Crystals of space group P-43m that contain tellurium: formation energy, elastic constant C44 and Poisson's ratio

For 11 crystals of space group P-43m that contain tellurium, the table gives the formation energy, elastic constant C44 and Poisson's ratio. These are calculated values, obtained with PET-OMat-S in UPET.

```json
[
  {"crystal": "Mg4TeSe3", "formation energy (eV/atom)": -1.14, "C44 (GPa)": 20, "Poisson's ratio": 0.346},
  {"crystal": "Na3CaYTe4", "formation energy (eV/atom)": -1.03, "C44 (GPa)": 6, "Poisson's ratio": 0.391},
  {"crystal": "Zn4TeSe3", "formation energy (eV/atom)": -0.64, "C44 (GPa)": 35, "Poisson's ratio": 0.284},
  {"crystal": "Mg3Ag2Te4", "formation energy (eV/atom)": -0.59, "C44 (GPa)": 9, "Poisson's ratio": 0.408},
  {"crystal": "Cd4TeSe3", "formation energy (eV/atom)": -0.57, "C44 (GPa)": 21, "Poisson's ratio": 0.339},
  {"crystal": "MgCd3Te4", "formation energy (eV/atom)": -0.57, "C44 (GPa)": 18, "Poisson's ratio": 0.341},
  {"crystal": "MgZn3Te4", "formation energy (eV/atom)": -0.57, "C44 (GPa)": 25, "Poisson's ratio": 0.304},
  {"crystal": "MgBe3Te4", "formation energy (eV/atom)": -0.44, "C44 (GPa)": 31, "Poisson's ratio": 0.274},
  {"crystal": "MgMn3Te4", "formation energy (eV/atom)": -0.29, "C44 (GPa)": 16, "Poisson's ratio": 0.363},
  {"crystal": "Mn3ZnTe4", "formation energy (eV/atom)": -0.19, "C44 (GPa)": 19, "Poisson's ratio": 0.349},
  {"crystal": "Hg4TeSe3", "formation energy (eV/atom)": -0.18, "C44 (GPa)": 22, "Poisson's ratio": 0.334}
]
```

If we compare two crystals, the one with the higher Poisson's ratio will in most cases have the lower elastic constant C44. Mg4TeSe3 and MgCd3Te4 go against the tendency. Although the Poisson's ratio of Mg4TeSe3 is higher (0.346 versus 0.341), its elastic constant C44 is higher than that of MgCd3Te4 (20 GPa versus 18 GPa). The elastic constant C44 ranges from 6 GPa for Na3CaYTe4 up to 35 GPa for Zn4TeSe3. The 3 crystals that contain zinc have a mean elastic constant C44 of 26 GPa, the others one of 18 GPa. In Zn4TeSe3 35 GPa, Cd4TeSe3 21 GPa, Hg4TeSe3 22 GPa, one element moves down its group, but the elastic constant C44 does not follow a steady rise or fall.